Using VASP with PBE+U, we calculated the maximum atomic spin moment, formation energy and band gap on the k-point mesh for 12 crystals of space group Cmcm. The table shows what came out. Gaps under 0.1 eV are given as zero.

| crystal | max. spin moment of an atom (μB) | formation energy (eV/atom) | gap on the k-point mesh (eV) |
|---|---|---|---|
| GdAl2Ga2Ni | 6.92 | -0.56 | 0.00 |
| GdFe6Ge6 | 6.95 | -0.26 | 0.00 |
| MgNi4O6 | 1.66 | -1.42 | 0.00 |
| EuFe6Sn6 | 6.75 | -0.06 | 0.00 |
| NbFeO3 | 3.70 | -2.20 | 0.00 |
| Na3VCuO4 | 0.48 | -1.65 | 0.68 |
| CaCrSi2O7 | 2.13 | -2.90 | 0.77 |
| Na4CrPdO5 | 2.13 | -1.71 | 0.91 |
| VMnTlF7 | 4.66 | -2.83 | 1.74 |
| BaLaCrO4 | 2.88 | -3.10 | 2.57 |
| BaVSi2O7 | 1.07 | -3.14 | 2.88 |
| CsGdMgS3 | 6.86 | -1.93 | 2.91 |

If we split the table, the 3 crystals that contain iron come to a mean band gap on the k-point mesh of 0.00 eV, compared with 1.38 eV for the others. As a rule of thumb for this table, the formation energy is lower in crystals whose band gap on the k-point mesh is larger. Not every pair fits. Na3VCuO4 has a band gap on the k-point mesh of 0.68 eV and NbFeO3 one of 0.00 eV, so the band gap on the k-point mesh of Na3VCuO4 is larger, but the formation energy of Na3VCuO4 is higher: -1.65 eV/atom, compared with -2.20 eV/atom for NbFeO3.